# Computed minimum direct gaps of crystals that contain sulfur

This table gives the minimum direct gaps of 7 crystals that contain sulfur. The values come from LAK calculations run in VASP. A prior relaxation with PBEsol provided the structures for these calculations. No calculation was needed for the mean atomic mass. The formula determines it.

```json
[
  {"crystal": "ZnS", "structure": "P6_3mc", "mean atomic mass (u)": 49, "minimum direct gap (eV)": 3.3},
  {"crystal": "Zn2CdS3", "structure": "I-4m2", "mean atomic mass (u)": 57, "minimum direct gap (eV)": 2.7},
  {"crystal": "NbAgS3", "structure": "R3c", "mean atomic mass (u)": 59, "minimum direct gap (eV)": 0.7},
  {"crystal": "LiAgCS3", "structure": "Cc", "mean atomic mass (u)": 37, "minimum direct gap (eV)": 1.9},
  {"crystal": "Cd5HgS6", "structure": "P3m1", "mean atomic mass (u)": 80, "minimum direct gap (eV)": 1.4},
  {"crystal": "MgSO4", "structure": "Cmcm", "mean atomic mass (u)": 20, "minimum direct gap (eV)": 6.6},
  {"crystal": "Pb4TeSeS2", "structure": "Cmmm", "mean atomic mass (u)": 137, "minimum direct gap (eV)": 0.6}
]
```

The minimum direct gap ranges from 0.6 eV for Pb4TeSeS2 to 6.6 eV for MgSO4. Crystals with a higher mean atomic mass mostly have a smaller minimum direct gap. This is a tendency, and exceptions occur. ZnS and LiAgCS3 go against this tendency. ZnS has the higher mean atomic mass of the two (49 u against 37 u). Yet its minimum direct gap is larger (3.3 eV against 1.9 eV).